**Ionisation energy, band gap and electron affinity for a set of films that contain oxygen**

The table lists ionisation energy, band gap and electron affinity for 18 films that contain oxygen. All values were calculated with optB88-vdW in CP2K. Geometries come from a prior relaxation with PBEsol.

\begin{tabular}{lrrrrr}
\hline
crystal & crystal structure & film & ionisation energy (eV) & band gap (eV) & electron affinity (eV) \\
\hline
Li2CO3(001) & C2/c & 5.6 Å & 6.44 & 5.118 & 1.324 \\
Al2Si2O7(001) & C2/c & 8.8 Å & 7.18 & 4.837 & 2.345 \\
ZrTiO4(100) & Pmn2\_1 & 3.9 Å & 7.79 & 4.237 & 3.558 \\
HfO2(100) & – & 8 Å, O at the surface & 7.49 & 4.131 & 3.355 \\
HfTiO4(010) & Pc & 5.3 Å & 8.31 & 3.822 & 4.483 \\
LiNbO3(11-20) & R3c & 5.1 Å & 6.59 & 3.612 & 2.980 \\
NbGaO4(001) & C2/m & 12.6 Å & 7.25 & 3.347 & 3.908 \\
Li2SnO3(100) & Cmc2\_1 & 10.1 Å & 6.44 & 2.555 & 3.889 \\
Bi2O3(001) & P-42\_1c & 5.5 Å & 6.73 & 2.442 & 4.284 \\
LaYO3(11-20) & P3m1 & 5.7 Å & 4.06 & 2.399 & 1.662 \\
TiGeO4(001) & P2\_1/c & 9.8 Å & 7.00 & 2.000 & 5.005 \\
Hf3S2O4(100) & – & 8 Å, S at the surface & 6.81 & 1.607 & 5.204 \\
AlInO3(10-10) & P6\_3/mmc & 8.5 Å & 6.06 & 1.402 & 4.657 \\
TaAlSeO3(001) & – & 10 Å, Se at the surface & 6.22 & 1.233 & 4.983 \\
HfTeO(11-20) & P3m1 & 8.8 Å & 5.62 & 1.124 & 4.500 \\
Hf3Se2O4(100) & – & 8 Å, Se at the surface & 5.79 & 0.865 & 4.927 \\
Rh2O3(0001) & R-3c & 9.2 Å & 5.29 & 0.499 & 4.788 \\
TaAlTeO3(001) & – & 10 Å, Te at the surface & 4.59 & 0.202 & 4.387 \\
\hline
\end{tabular}

At the top of the range in electron affinity stands Hf3S2O4(100) with 5.204 eV. At the bottom stands Li2CO3(001) with 1.324 eV. As a rule, the entries with a larger band gap are those with a smaller electron affinity. TiGeO4(001) and TaAlTeO3(001) go against this: TiGeO4(001) has the larger band gap of the two (2.000 eV against 0.202 eV), yet its electron affinity is larger, 5.005 eV against 4.387 eV. Close in band gap, at 2.442 eV and 2.399 eV, the crystals Bi2O3(001) and LaYO3(11-20) are far apart in electron affinity, at 4.284 eV and 1.662 eV. The 3 crystals that contain lithium have a mean electron affinity of 2.731 eV, the others one of 4.136 eV.